### Crystals with the hcp structure: calculated c-axis Drude plasma energy, basal-plane product of resistivity and mean free path and lattice parameter a

The entries of the following table give the c-axis Drude plasma energy, basal-plane product of resistivity and mean free path and lattice parameter a of 6 crystals with the hcp structure, as computed with optB88-vdW in VASP.

```json
[
  {"crystal": "Be", "c-axis Drude plasma energy (eV)": 4.7, "basal-plane product of resistivity and mean free path (×10⁻¹⁶ Ω m²)": 17.7, "a (Å)": 2.2666},
  {"crystal": "Ti", "c-axis Drude plasma energy (eV)": 4.0, "basal-plane product of resistivity and mean free path (×10⁻¹⁶ Ω m²)": 12.5, "a (Å)": 2.9184},
  {"crystal": "Re", "c-axis Drude plasma energy (eV)": 8.7, "basal-plane product of resistivity and mean free path (×10⁻¹⁶ Ω m²)": 6.9, "a (Å)": 2.7819},
  {"crystal": "Os", "c-axis Drude plasma energy (eV)": 9.3, "basal-plane product of resistivity and mean free path (×10⁻¹⁶ Ω m²)": 6.3, "a (Å)": 2.7628},
  {"crystal": "Tc", "c-axis Drude plasma energy (eV)": 9.2, "basal-plane product of resistivity and mean free path (×10⁻¹⁶ Ω m²)": 5.6, "a (Å)": 2.7541},
  {"crystal": "Ru", "c-axis Drude plasma energy (eV)": 9.3, "basal-plane product of resistivity and mean free path (×10⁻¹⁶ Ω m²)": 5.1, "a (Å)": 2.7226}
]
```

Sorting the crystals by basal-plane product of resistivity and mean free path reveals a general tendency for the c-axis Drude plasma energy to be lower where the basal-plane product of resistivity and mean free path is larger. The trend does not hold for every pair. For Be the basal-plane product of resistivity and mean free path is 17.7 ×10⁻¹⁶ Ω m², larger than the 12.5 ×10⁻¹⁶ Ω m² of Ti, but the c-axis Drude plasma energy of Be is 4.7 eV, which is higher than the 4.0 eV found for Ti.